Computed effective electron mass and minimum direct gap of selected crystals that contain potassium

The effective electron mass and minimum direct gap shown for the following 8 crystals that contain potassium were obtained by calculation, with SCAN as the method and GPAW as the code. Structural relaxation was done beforehand, with r2SCAN. The mean atomic mass comes from the formula of each crystal rather than from the calculations.

| crystal | electron mass (mₑ) | mean atomic mass (u) | minimum direct gap (eV) |
|---|---|---|---|
| KNbSe3 (R3m) | 0.4 | 73.8 | 0.87 |
| KNbS3 (R3m) | 0.4 | 45.6 | 1.60 |
| K2Te (antifluorite) | 0.3 | 68.6 | 2.58 |
| K2NaRhF6 (Fm-3m) | 2.0 | 31.8 | 2.71 |
| KNaNb2O6 (R3) | 0.8 | 34.4 | 2.90 |
| KTaO3 (cubic perovskite) | 0.4 | 53.6 | 3.22 |
| KNbO3 (R3m) | 0.8 | 36.0 | 3.74 |
| KBrO3 (R3m) | 0.7 | 33.4 | 4.06 |

In most cases, a crystal whose mean atomic mass is higher has a smaller effective electron mass. The trend does not hold for KNbO3 and KBrO3. Although KNbO3 has a higher mean atomic mass (36.0 u versus 33.4 u), its effective electron mass is larger, at 0.8 mₑ compared with 0.7 mₑ. The effective electron mass is largest for K2NaRhF6 and smallest for K2Te, with values of 2.0 mₑ and 0.3 mₑ.